Numerical experiment: net spin moments per atom of crystals that contain cobalt

r2SCAN calculations in VASP 6.6.1 supplied the net spin moments per atom of the 7 crystals that contain cobalt in the following table. No relaxation was performed at this stage. The structures had already been relaxed with PBE. The mean atomic mass is not a calculated result. It follows directly from the chemical formula.

```
crystal      structure  net moment per atom (μB)  mean atomic mass (u)
Ti6Al7Co3         Pmm2                      0.42                    41
Ti2Co5NiW2      P4/mmm                      0.68                    82
CoGe         CsCl type                      0.45                    66
Cr6CoCu          P-6m2                      0.20                    54
Fe3CoNi5Pt3       Pmm2                      1.39                    92
Zr2FeCo3          R-3m                      0.83                    69
Mn3In2Co6Sb      P-3m1                      1.36                    72
```

On the whole, the net spin moment per atom is larger where the mean atomic mass is higher. A departure from this is found for Ti2Co5NiW2 and Zr2FeCo3. Although the mean atomic mass of Ti2Co5NiW2 is higher (82 u versus 69 u), its net spin moment per atom is smaller (0.68 μB versus 0.83 μB). No crystal in the table exceeds Fe3CoNi5Pt3 in net spin moment per atom (1.39 μB), and none falls below Cr6CoCu (0.20 μB).